Effective electron mass, formation energy, mean nearest-neighbour distance and effective hole mass computed for crystals that contain gallium

For 21 crystals that contain gallium, the table gives the effective electron mass, formation energy, mean nearest-neighbour distance and effective hole mass as calculated in VASP 6.6.1 at the r2SCAN level.

```
crystal               electron mass (mₑ)  formation energy (eV/atom)  mean nearest-neighbour distance (Å)  hole mass (mₑ)
Ga4InAs5 (I-4m2)                    0.04                     -0.4304                               2.4791             0.1
Sc3Al3GaBN8 (Pm)                    0.32                     -1.3651                               1.8444             1.5
GaPbBO4 (Pnma)                      0.75                     -2.1216                               1.6652             2.9
Ga7As5P2 (R3m)                      0.08                     -0.4684                               2.4106             0.2
Ga2In4As5P (Cm)                     0.03                     -0.3977                               2.4977             0.1
GaBP2 (R3m)                         0.31                     -0.2295                               2.0749             0.3
AlGaIn3P5 (C222_1)                  0.12                     -0.4523                               2.4643             0.2
AlGaIn2Sb4 (I-42m)                  0.03                     -0.2313                               2.7191             0.1
Ga2InN3 (R3)                        0.12                     -0.4406                               1.9798             0.3
Al5Ga3As8 (P3m1)                    0.14                     -0.5569                               2.4542             0.2
GaTl3S4 (I422)                      0.30                     -0.2043                               2.7587             0.5
GaInCd4Ag2Se8 (Amm2)                0.09                     -0.6402                               2.5634             0.2
Al2GaInSb4 (R3m)                    0.05                     -0.2284                               2.6862             0.1
Ga5InN6 (Cm)                        0.15                     -0.5527                               1.9609             0.5
Al5Ga3Sb7As (P1)                    0.07                     -0.2677                               2.6087             0.1
ScAl2GaIn2N6 (Cm)                   0.24                     -0.9635                               1.9684             2.0
Al2Ga5InSb2P6 (Fmm2)                0.16                     -0.4339                               2.4262             0.2
Ga4B2SbAsP4 (C222)                  0.31                     -0.1362                               2.2509             0.2
ScGa2InO6 (P-3m1)                   0.32                     -2.4941                               1.9820             2.3
Ga2InAsP2 (Cc)                      0.09                     -0.4388                               2.4128             0.2
AlGaPN (Pmc2_1)                     0.28                     -0.7227                               2.0422             0.5
```

The formation energy is highest for Ga4B2SbAsP4, at -0.1362 eV/atom, and lowest for ScGa2InO6, at -2.4941 eV/atom. The mean nearest-neighbour distance and the formation energy tend to rise together: a larger mean nearest-neighbour distance usually comes with a higher formation energy. GaInCd4Ag2Se8 and GaBP2 go against this tendency. GaInCd4Ag2Se8 has the larger mean nearest-neighbour distance (2.5634 Å against 2.0749 Å), yet its formation energy is lower: -0.6402 eV/atom against -0.2295 eV/atom. The same happens with Ga4InAs5 and Ga4B2SbAsP4: Ga4InAs5 has the larger mean nearest-neighbour distance, 2.4791 Å versus 2.2509 Å, while its formation energy, -0.4304 eV/atom, is lower than that of Ga4B2SbAsP4, -0.1362 eV/atom. The mean formation energy is -1.6076 eV/atom among the 3 crystals that contain scandium and -0.4974 eV/atom among the rest.